For 10 crystals of space group Pm I ran PBEsol calculations in the unnamed plane-wave code. The table shows the resulting Poisson's ratio, shear modulus and longitudinal speed of sound. As a caveat, this kind of calculation can't tell which of these crystals can be made, and a few exist only on paper.

| crystal | Poisson's ratio | shear modulus (GPa) | longitudinal speed of sound (km/s) |
|---|---|---|---|
| Si7SnC8 | 0.19 | 163.6 | 10.5 |
| Al2Cu2SO3 | 0.37 | 39.8 | 6.3 |
| Ba4Cl3F5 | 0.40 | 8.3 | 3.3 |
| La2Br5Cl | 0.28 | 16.6 | 3.3 |
| Cs2Ag4IBrCl4 | 0.32 | 4.0 | 1.8 |
| Si7GeC8 | 0.17 | 180.8 | 11.3 |
| Mg3CdTe4 | 0.36 | 11.6 | 3.5 |
| Ni3PtSi4 | 0.30 | 86.3 | 6.2 |
| AlGa5As3N3 | 0.29 | 51.4 | 5.7 |
| Si7PbC8 | 0.19 | 155.3 | 9.4 |

I get the highest longitudinal speed of sound for Si7GeC8, 11.3 km/s, and the lowest longitudinal speed of sound for Cs2Ag4IBrCl4, 1.8 km/s. Crystals with a higher shear modulus mostly have a higher longitudinal speed of sound as well, though not in every case. One case that doesn't fit is La2Br5Cl compared with Mg3CdTe4. The shear modulus of La2Br5Cl is 16.6 GPa and that of Mg3CdTe4 is 11.6 GPa, but the longitudinal speed of sound of La2Br5Cl (3.3 km/s) is lower than the 3.5 km/s of Mg3CdTe4. The longitudinal speed of sound drops steadily along Si7GeC8 11.3 km/s, Si7SnC8 10.5 km/s, Si7PbC8 9.4 km/s, where the only change is one element moving down the group. Taking only the 3 crystals that contain carbon, the average longitudinal speed of sound is 10.4 km/s. The remaining crystals average 4.3 km/s.